**Films that contain aluminium: electron affinity, minimum direct gap and ionisation energy**

For 18 films that contain aluminium, the table gives electron affinity, minimum direct gap and ionisation energy. Everything in it was computed with r2SCAN in GPAW. The crystal structures were relaxed beforehand with a different method, PBE.

| crystal | crystal structure | film | electron affinity (eV) | minimum direct gap (eV) | ionisation energy (eV) |
|---|---|---|---|---|---|
| Al4GaP5(100) | I-4 | 17.4 Å | 4.64 | 1.45 | 5.8 |
| Al3GaAs3P(010) | Cm | 8.0 Å | 4.15 | 1.81 | 5.7 |
| AlGa5As6(010) | Cm | 18.3 Å | 4.06 | 1.21 | 5.3 |
| AlGaAsN(11-20) | P3m1 | 7.2 Å | 4.50 | 0.75 | 5.2 |
| AlN(11-20) | wurtzite | 9.4 Å | 2.53 | 3.53 | 6.1 |
| AlGa2N3(010) | Imm2 | 9.5 Å | 3.69 | 2.59 | 6.1 |
| AlGa2P2N(100) | Imm2 | 7.3 Å | 4.60 | 0.77 | 5.4 |
| Al2GaBiO6(0001) | – | 9 Å, Bi at the surface | 0.68 | 4.11 | 4.8 |
| Ga3AlN4(010) | Cm | 4.8 Å | 3.98 | 1.78 | 5.8 |
| AlGa2In3As3P3(10-10) | P31m | 18.5 Å | 3.94 | 1.07 | 5.0 |
| AlGa5N6(10-10) | P31m | 4.8 Å | 4.09 | 1.70 | 5.8 |
| AlIn4As5(010) | Cm | 6.5 Å | 4.50 | 1.09 | 5.2 |
| Al2Ga2InAs5(010) | Cm | 8.2 Å | 3.94 | 1.65 | 5.4 |
| AlGa2SbAs2(11-20) | P3m1 | 8.3 Å | 3.97 | 1.58 | 5.2 |
| Al3Ga2As2P3(100) | Imm2 | 7.9 Å | 4.10 | 1.64 | 5.7 |
| GaAlAs2(11-20) | R3m | 4.1 Å | 3.65 | 2.21 | 5.7 |
| Al5As2P3(100) | Imm2 | 4.0 Å | 3.63 | 2.54 | 6.1 |
| AlP(11-20) | wurtzite | 3.9 Å | 3.66 | 2.77 | 6.2 |

Al2GaBiO6(0001) has the largest minimum direct gap in the table (4.11 eV), and AlGaAsN(11-20) has the smallest minimum direct gap (0.75 eV). Going up in electron affinity, the minimum direct gap mostly goes down: a larger electron affinity tends to come with a smaller minimum direct gap. It doesn't hold for Al3GaAs3P(010) and AlGa2In3As3P3(10-10). With 4.15 eV against 3.94 eV, Al3GaAs3P(010) has the larger electron affinity of the two, yet its minimum direct gap (1.81 eV) is larger than that of AlGa2In3As3P3(10-10) (1.07 eV).